We calculated the Poisson's ratio, longitudinal speed of sound and mean nearest-neighbour distance of 12 crystals that contain nitrogen with PET-MAD-S 1.6, using UPET. The results are collected in the table.

| crystal | Poisson's ratio | longitudinal speed of sound (km/s) | mean nearest-neighbour distance (Å) |
|---|---|---|---|
| Al2InB3N6 (P31m) | 0.3481 | 8.8 | 1.6654 |
| AlGa4P4N (Cm) | 0.2372 | 6.4 | 2.1904 |
| HfTi2NbN4 (P2/m) | 0.2745 | 7.0 | 2.1540 |
| In5Sb2AsN2 (C2) | 0.3118 | 4.2 | 2.3617 |
| BaGe6N8 (Imm2) | 0.2446 | 6.4 | 1.8879 |
| HfSi4GeN8 (I-4) | 0.3280 | 8.1 | 1.7619 |
| Ti2TaNbN4 (P2/m) | 0.2935 | 7.0 | 2.1332 |
| Ba2Zr2N3F3 (P4mm) | 0.2649 | 5.2 | 2.2449 |
| Zn4Si3GeN8 (P1) | 0.2838 | 7.8 | 1.8208 |
| TiWN (P4/nmm) | 0.2987 | 5.6 | 2.1808 |
| Ta5NbN3 (Cm) | 0.3021 | 5.2 | 2.1509 |
| TiNb5N6 (R32) | 0.1844 | 7.9 | 2.1894 |

The highest longitudinal speed of sound in the table was found for Al2InB3N6, at 8.8 km/s. The lowest longitudinal speed of sound was that of In5Sb2AsN2, at 4.2 km/s. Crystals with a higher longitudinal speed of sound mostly had a smaller mean nearest-neighbour distance, though not in every case. TiNb5N6 and BaGe6N8 went against the tendency. The longitudinal speed of sound was higher for TiNb5N6 (7.9 km/s) than for BaGe6N8 (6.4 km/s), while the mean nearest-neighbour distance of TiNb5N6 (2.1894 Å) was larger than that of BaGe6N8 (1.8879 Å). We saw the same kind of deviation for AlGa4P4N and Ta5NbN3. Here AlGa4P4N showed the higher longitudinal speed of sound (6.4 km/s, compared with 5.2 km/s for Ta5NbN3), but the mean nearest-neighbour distance computed for AlGa4P4N, 2.1904 Å, was larger than the 2.1509 Å computed for Ta5NbN3. Zn4Si3GeN8 and TiNb5N6 were close in longitudinal speed of sound, at 7.8 km/s and 7.9 km/s, yet far apart in mean nearest-neighbour distance, at 1.8208 Å and 2.1894 Å. The calculations did not establish that every crystal here can be made. Several are so far only on paper.